Calculated band gap and density for crystals of space group P-3m1 that contain arsenic

Calculated band gap and density for 8 crystals of space group P-3m1 that contain arsenic. Method PBEsol, program unnamed.

| crystal | band gap (eV) | density (g/cm³) |
|---|---|---|
| EuZn2As2 | 0.000 | 6.914 |
| GaAl3As4 | 0.000 | 5.117 |
| LaAl2As2 | 0.000 | 5.163 |
| NbMoAs2 | 0.000 | 8.574 |
| MgBe2As2 | 0.344 | 4.071 |
| As2O3 | 0.758 | 5.745 |
| Mg3As2 | 0.905 | 3.523 |
| Ac2AsH2Br | 1.226 | 7.685 |

In this set, band gap does not follow density in any clear way.

Band gaps calculated with PBEsol are usually smaller than measured ones.